Here are the calculated maximum atomic spin moment, lattice parameter a and formation energy for 15 crystals of space group Im-3, obtained with PBE+U in VASP. Unlike the other columns, the mean atomic mass follows directly from the formula.

| crystal | mean atomic mass (u) | max. spin moment of an atom (μB) | a (Å) | formation energy (eV/atom) |
|---|---|---|---|---|
| GdRu4P12 | 54.9 | 6.88 | 8.08 | -0.66 |
| Eu12Co6Pb | 125.5 | 6.84 | 10.51 | 0.08 |
| Eu12Co6Sn | 120.8 | 6.84 | 10.46 | 0.07 |
| EuAu4Sb12 | 141.2 | 6.76 | 9.91 | -0.11 |
| CaMn3Ge4O12 | 34.4 | 4.63 | 7.46 | -2.16 |
| BaMn4Cu3O12 | 37.0 | 3.81 | 7.51 | -1.67 |
| SrMn4Cu3O12 | 34.5 | 3.75 | 7.45 | -1.71 |
| SrTi4Fe3O12 | 31.9 | 3.73 | 7.58 | -2.90 |
| CaMn4Cu3O12 | 32.1 | 3.70 | 7.40 | -1.73 |
| NaMn4Co3O12 | 30.6 | 3.58 | 7.36 | -1.65 |
| SrCr7O12 | 32.2 | 3.06 | 7.50 | -2.28 |
| CaCr3Ni4O12 | 31.1 | 2.92 | 7.36 | -1.56 |
| Cr4CdSb3O12 | 43.9 | 2.88 | 7.75 | -1.82 |
| Cr4Co3AgO12 | 34.2 | 2.82 | 7.39 | -1.65 |
| LiCr4Ni3O12 | 29.1 | 2.67 | 7.33 | -1.68 |

The maximum atomic spin moment ranges from 2.67 μB for LiCr4Ni3O12 to 6.88 μB for GdRu4P12. As a tendency, a larger maximum atomic spin moment goes with a larger lattice parameter a. An exception is SrMn4Cu3O12: its maximum atomic spin moment is larger than that of Cr4CdSb3O12 (3.75 μB against 2.88 μB), yet its lattice parameter a is smaller (7.45 Å against 7.75 Å). The same kind of exception occurs for CaMn3Ge4O12 and SrTi4Fe3O12. Although CaMn3Ge4O12 has the larger maximum atomic spin moment of the two (4.63 μB against 3.73 μB), its lattice parameter a is smaller: 7.46 Å against 7.58 Å. GdRu4P12 and Eu12Co6Pb have nearly the same maximum atomic spin moment (6.88 μB and 6.84 μB) but clearly different lattice parameters a (8.08 Å and 10.51 Å).